Summary of minimum direct gaps for crystals that contain oxygen

Below are 12 crystals that contain oxygen. Their minimum direct gaps were calculated using LDA as implemented in VASP. Relaxation of the structures had been done with PBE+D3(BJ) ahead of these runs. Unlike the other columns, the mean atomic mass comes straight from the formula rather than from the calculations.

```
crystal           minimum direct gap (eV)  mean atomic mass (u)
As2O3 (P2_1/c)                      3.757                  39.6
PbO (Pbcm)                          2.114                 111.6
P2O3 (Pccn)                         1.867                  22.0
MgSnO2 (P4mm)                       1.832                  43.8
ZnSnO2 (Imma)                       1.632                  54.0
ZnSnO2 (P4/nmm)                     1.474                  54.0
VAsO5 (P-1)                         1.337                  29.4
CdSnO2 (P4/nmm)                     1.304                  65.8
WMoO4 (P-6m2)                       1.250                  57.3
CdSnO2 (Imma)                       0.968                  65.8
Mg3ZnO4 (I4/mmm)                    0.956                  25.3
V2Mo2O11 (R-3m)                     0.668                  31.3
```

Knowing the minimum direct gap of a crystal here says little about its mean atomic mass. For CdSnO2 (Imma) and Mg3ZnO4 the minimum direct gap is almost equal (0.968 eV, 0.956 eV), whereas the mean atomic mass is 65.8 u for one and 25.3 u for the other.